### Crystals of space group P4/mmm and their formation energy, volume per atom and density of states near the Fermi level

PBE calculations performed in GPAW 26.7.0 provide the formation energy, volume per atom and density of states near the Fermi level of the 9 crystals of space group P4/mmm collected here. The mean atomic mass is not a result of the calculations but follows directly from the chemical formula.

| crystal | formation energy (eV/atom) | volume per atom (Å³) | mean atomic mass (u) | DOS within 0.2 eV of the Fermi level (states/eV per atom) |
|---|---|---|---|---|
| CoRh | 0.0770 | 12.752 | 80.9 | 1.258 |
| Na2WCl2F4 | −1.7000 | 22.118 | 41.9 | 0.870 |
| VRuSi2 | −0.3808 | 12.887 | 52.0 | 0.842 |
| CuRe | 0.3876 | 13.591 | 124.9 | 0.623 |
| Hg2TeSe | −0.0507 | 26.724 | 151.9 | 0.543 |
| BaGa4Cu3 | −0.1938 | 19.489 | 75.9 | 0.452 |
| ZrTaCN | −1.0294 | 11.704 | 74.5 | 0.326 |
| Al2CuRh | −0.6302 | 13.552 | 55.1 | 0.310 |
| TiTaAl6 | −0.3623 | 15.970 | 48.8 | 0.282 |

With 26.724 Å³, Hg2TeSe has the largest volume per atom of all entries, whereas the volume per atom of ZrTaCN, 11.704 Å³, is the smallest. A comparison of the volume per atom and formation energy columns reveals no consistent trend. CuRe and Al2CuRh have nearly the same volume per atom (13.591 Å³ and 13.552 Å³) but clearly different formation energies (0.3876 eV/atom and −0.6302 eV/atom).

Compared with measurement, PBE usually yields slightly larger volumes and hence slightly lower densities.